Data set on films with (11-20) faces: electron affinity, minimum direct gap and ionisation energy

The table below lists the electron affinity, minimum direct gap and ionisation energy of 10 films with (11-20) faces, as calculated with HSE06 in VASP. These calculations start from structures relaxed with a different method, PBEsol.

```
crystal,crystal structure,film,electron affinity (eV),minimum direct gap (eV),ionisation energy (eV)
GeSnTeS(11-20),R3m,8.3 Å,3.864,1.18,4.950
CdPb3S4(11-20),R-3m,10.2 Å,3.873,1.21,5.024
SnC(11-20),wurtzite,"7.1 Å, H-capped",1.699,3.60,5.300
In3SbP2(11-20),P3m1,8.6 Å,3.632,1.68,5.310
B2PN(11-20),R3m,7.2 Å,4.412,1.77,5.460
CaMgTe2(11-20),P3m1,7.1 Å,2.580,3.26,5.819
CuCl(11-20),wurtzite,9.3 Å,3.422,2.96,6.383
Zn3Cd2Se2S3(11-20),R3m,8.0 Å,3.564,3.08,6.647
LiNbO3(11-20),R3c,5.1 Å,2.389,5.00,7.384
BN(11-20),wurtzite,7.6 Å,2.099,5.69,7.524
```

- When the crystals are compared in pairs, the one with the larger minimum direct gap usually has the smaller electron affinity.
- This does not hold for B2PN(11-20) compared with GeSnTeS(11-20). With a larger minimum direct gap, 1.77 eV versus 1.18 eV, B2PN(11-20) nonetheless has a larger electron affinity, 4.412 eV versus 3.864 eV.
- Of the crystals listed, B2PN(11-20) has the largest electron affinity, 4.412 eV, and SnC(11-20) has the smallest electron affinity, 1.699 eV.
- For the subset of 3 crystals that contain sulfur, the average electron affinity amounts to 3.767 eV, whereas the other crystals average 2.890 eV.